Computed density of states near the Fermi level, change in volume per atom and distance to the site's neighbours across point defects in crystals that contain carbon

Calculations with PBEsol in the unnamed plane-wave code provided the density of states near the Fermi level, change in volume per atom and distance to the site's neighbours of 12 point defects in crystals that contain carbon, which are summarized in the table below.

```
crystal	crystal structure	defect	DOS within 0.4 eV of the Fermi level (states/eV per atom)	change in volume (%)	mean distance to neighbours (Å)
Hf3Nb2C5	R-3m	11.1% Sc	0.3	-0.1	2.301
HfNbC2	P4/mmm	Ti-doped, cell of 32 atoms	0.3	-1.1	2.213
HfTa4C5	R-3m	N-doped, cell of 40 atoms	0.3	-0.2	2.268
Zr2Ta5C7	C2/m	Hf-doped, cell of 28 atoms	0.3	0.8	2.283
Ta6AlSiC4	P-6m2	N-doped, cell of 48 atoms	0.3	-0.1	2.214
TaNbSi2C4	P3m1	B-doped, cell of 32 atoms	0.3	-2.0	1.777
Ti2GaC	P6_3/mmc	Sn-doped, cell of 32 atoms	0.4	1.1	2.957
TaC	rock salt	Rh-doped, cell of 32 atoms	0.4	-0.3	2.215
NbC	rock salt	P-doped, cell of 54 atoms	0.4	1.7	2.403
Ti8C5	R-3m	3.12% Zr	0.5	1.0	2.229
Ti3AlC	Pm-3m	Ta-doped, cell of 40 atoms	0.7	0.3	2.126
AlMo3C2	P6_3/mmc	25% Pb	0.7	2.6	3.060
```

There is a general tendency for the change in volume per atom to be larger in crystals whose distance to the site's neighbours is larger. Against this trend, Hf3Nb2C5 with 11.1% Sc has a larger distance to the site's neighbours than Ti8C5 with 3.12% Zr (2.301 Å versus 2.229 Å), and still the change in volume per atom of Hf3Nb2C5 with 11.1% Sc is smaller: −0.1 % against 1.0 %.